This table collects elastic constant C44, minimum optical phonon frequency and density for 9 crystals of space group P-6m2, all obtained from MACE-MPA-0 calculations in MACE.

| crystal | C44 (GPa) | min. optical phonon at Γ (cm⁻¹) | density (g/cm³) |
|---|---|---|---|
| Ca3ZrAs2C | 22.56 | 56 | 3.47 |
| La4P2S3 | 15.66 | -30 | 4.55 |
| Nb2P3 | 70.25 | 109 | 5.65 |
| Y2AgAuO4 | 13.20 | 39 | 6.61 |
| TbInAs | 18.50 | -30 | 7.97 |
| AlCu6Rh | 40.65 | 86 | 8.44 |
| InNi4Ag | 10.86 | -79 | 9.20 |
| Cu3Au3Sn2 | 28.35 | 29 | 12.06 |
| TiCo2Pt2Ge | 15.10 | -48 | 12.27 |

The elastic constant C44 is highest for Nb2P3, at 70.25 GPa, and lowest for InNi4Ag, at 10.86 GPa. As a rule, the elastic constant C44 is higher for the crystals whose minimum optical phonon frequency is higher. Compare Y2AgAuO4 and TbInAs. The minimum optical phonon frequency is 39 cm⁻¹ for Y2AgAuO4 and -30 cm⁻¹ for TbInAs, and the elastic constant C44 is 13.20 GPa for Y2AgAuO4 and 18.50 GPa for TbInAs. The crystal with the higher minimum optical phonon frequency thus has the lower elastic constant C44, against the tendency. Negative entries in the phonon frequency table represent imaginary frequencies. Where these occur, the structure is dynamically unstable as given. Some of these crystals exist only on paper, and calculations of this kind do not show which ones can be made.